The mean nearest-neighbour distance, bulk modulus and shear modulus of crystals with the fluorite structure

The following table contains the mean nearest-neighbour distance, bulk modulus and shear modulus of 14 crystals with the fluorite structure. These values were obtained by calculation with PET-MAD-S 1.6, run in UPET.

```
crystal  mean nearest-neighbour distance (Å)  bulk modulus (GPa)  shear modulus (GPa)
BaI2                                    3.59               21.34                 6.55
BaCl2                                   3.18               31.13                12.47
SrCl2                                   3.03               38.79                14.91
PtPb2                                   2.93               70.08                23.73
AuGe2                                   2.71               97.71                15.63
LiGa2                                   2.54               40.12                 9.64
SnF2                                    2.52               82.12                21.64
CaF2                                    2.36               85.44                33.04
CaH2                                    2.33               42.55                30.54
SbO2                                    2.28              198.09                87.33
YH2                                     2.26               70.96                47.21
ZrO2                                    2.20              245.49               132.75
LuH2                                    2.16               91.21                88.44
MoH2                                    1.90              200.40               112.81
```

The bulk modulus ranged from 21.34 GPa for BaI2 to 245.49 GPa for ZrO2. The shear modulus and the bulk modulus generally rose together: a higher shear modulus mostly went with a higher bulk modulus. This tendency did not hold for YH2 and AuGe2. Although YH2 had the higher shear modulus (47.21 GPa against 15.63 GPa), its bulk modulus of 70.96 GPa was lower than the 97.71 GPa of AuGe2.